The following table reports calculated values of the volume per atom and density for 10 crystals of two elements, obtained at the PBE+D3 level in Quantum ESPRESSO 7.5. The mean atomic mass given in the table is not a calculated result but follows directly from the chemical formula.

```
crystal     structure  mean atomic mass (u)  volume per atom (Å³)  density (g/cm³)
NaF         rock salt                    21                12.632             2.76
HgTe        rock salt                   164                27.822             9.79
LiAl          WC type                    17                15.320             1.84
HgTe        NiAs type                   164                28.371             9.60
CdS       zinc blende                    72                25.071             4.78
Na2O            Pn-3m                    21                21.068             1.63
CdSe        rock salt                    96                22.833             6.96
Li2O     antifluorite                    10                 7.803             2.12
Mg2Pb    antifluorite                    85                26.705             5.30
ZnO       zinc blende                    41                12.193             5.54
```

- On the whole, the mean atomic mass and the volume per atom rise together: where the mean atomic mass is higher, the volume per atom is usually larger too.
- One departure from the trend concerns ZnO and LiAl. Although the mean atomic mass of ZnO is higher, at 41 u compared with 17 u, its volume per atom is smaller, 12.193 Å³ against 15.320 Å³.
- Li2O has the smallest volume per atom in the table, 7.803 Å³, whereas that of HgTe (NiAs type), 28.371 Å³, is the largest.
- A mean volume per atom of 13.688 Å³ is found for the 3 crystals that contain oxygen, whereas the others reach an average of 22.679 Å³.